Calculated values of longitudinal speed of sound and formation energy are given below for 10 crystals of four elements. All were obtained with PET-MAD-S 1.6 using UPET.

```
crystal       structure  longitudinal speed of sound (km/s)  formation energy (eV/atom)
SiSn3Se7S            P1                                 2.7                      -0.430
Cd3Hg3Te4Se2       P3m1                                 2.9                      -0.422
K3AuSi3Ge        Pmn2_1                                 3.4                      -0.213
Al3In3Sb5P         P3m1                                 4.1                      -0.230
Be2SiSnSb4          I-4                                 4.5                       0.014
HfMoSiC             R3m                                 5.8                      -0.472
Hf3Ti2NbN6         Amm2                                 6.3                      -1.816
HfW2MoN4          P-3m1                                 6.4                      -0.623
Nb5MoB3C3          P3m1                                 7.6                      -0.543
TiNbCN               Cm                                 8.3                      -1.258
```

The formation energy is mostly lower where the longitudinal speed of sound is higher. This tendency is not followed by Be2SiSnSb4 and SiSn3Se7S. Although Be2SiSnSb4 has the higher longitudinal speed of sound (4.5 km/s against 2.7 km/s), its formation energy is higher (0.014 eV/atom against -0.430 eV/atom).